Computed densities of states near the Fermi level of crystals of space group P-62m that contain ruthenium

This page collects 7 crystals of space group P-62m that contain ruthenium together with their densities of states near the Fermi level, which we calculated with HSE06 using the unnamed code. The crystal structures used here had been relaxed beforehand with r2SCAN. Unlike the other columns, the mean atomic mass comes straight from the formula rather than from the calculations.

| crystal | DOS within 0.2 eV of the Fermi level (states/eV per atom) | mean atomic mass (u) |
|---|---|---|
| CoRu2 | 0.77 | 87.0 |
| NiRu2 | 0.86 | 86.9 |
| PtRu2 | 0.94 | 132.4 |
| AlRu5 | 0.93 | 88.7 |
| TiRuGe | 0.42 | 73.9 |
| Sc3Al3Ga2Ru | 0.37 | 50.7 |
| ScRuGe | 0.18 | 72.9 |

- As a rule of thumb for this table, a higher density of states near the Fermi level goes along with a higher mean atomic mass, though not in every case.
- The tendency does not hold for NiRu2 and CoRu2. Although the density of states near the Fermi level of NiRu2 is higher (0.86 states/eV per atom against 0.77 states/eV per atom), its mean atomic mass is lower than that of CoRu2 (86.9 u against 87.0 u).
- A similar density of states near the Fermi level does not guarantee a similar mean atomic mass, as PtRu2 and AlRu5 show. Their density of states near the Fermi level values are 0.94 states/eV per atom and 0.93 states/eV per atom, but their mean atomic mass values are 132.4 u and 88.7 u.
- The density of states near the Fermi level ranges from 0.18 states/eV per atom for ScRuGe up to 0.94 states/eV per atom for PtRu2.